# Table of density of states near the Fermi level, degree of spin polarisation near the Fermi level and maximum atomic spin moment for crystals that contain cobalt

For each of 10 crystals that contain cobalt, the table gives the density of states near the Fermi level, degree of spin polarisation near the Fermi level and maximum atomic spin moment as calculated with PBEsol in SIESTA. The structures used had previously been relaxed with PBE.

```
crystal             DOS within 0.2 eV of the Fermi level (states/eV per atom)  degree of spin polarisation (%)  max. spin moment of an atom (μB)
Co2RhRu (Cm)                                                              1.3                             1.25                              1.42
CoNiPd (P3m1)                                                             1.3                            73.12                              1.84
Co3Pd2Pt2 (I4/mmm)                                                        1.2                            43.95                              1.86
Co2Ag3 (R-3m)                                                             1.0                            72.92                              1.79
K2CoAgF6 (Fm-3m)                                                          1.0                            70.79                              2.75
Co7Pd3 (P3m1)                                                             0.9                            67.19                              1.89
Co2Cu3 (R-3m)                                                             0.9                            62.80                              1.62
FeCo (P2_1/m)                                                             0.9                            65.67                              2.65
Fe2Co3Ni3 (P-4m2)                                                         0.8                            59.82                              2.80
Fe5Co3Pt2 (P4/mmm)                                                        0.7                            58.12                              3.11
```

Averaged over the 3 crystals that contain iron, the density of states near the Fermi level is 0.8 states/eV per atom. For the others the mean is 1.1 states/eV per atom. There is a general tendency for a higher density of states near the Fermi level to be accompanied by a smaller maximum atomic spin moment.

The tendency does not hold for Co3Pd2Pt2 and Co2Cu3. Here the crystal with the higher density of states near the Fermi level, Co3Pd2Pt2 (1.2 states/eV per atom against 0.9 states/eV per atom), has the larger maximum atomic spin moment (1.86 μB against 1.62 μB). The comparison of K2CoAgF6 with Co7Pd3 gives a further exception. The density of states near the Fermi level is 1.0 states/eV per atom for K2CoAgF6 and 0.9 states/eV per atom for Co7Pd3, so K2CoAgF6 has the higher density of states near the Fermi level, yet its maximum atomic spin moment of 2.75 μB is larger than the value of 1.89 μB for Co7Pd3.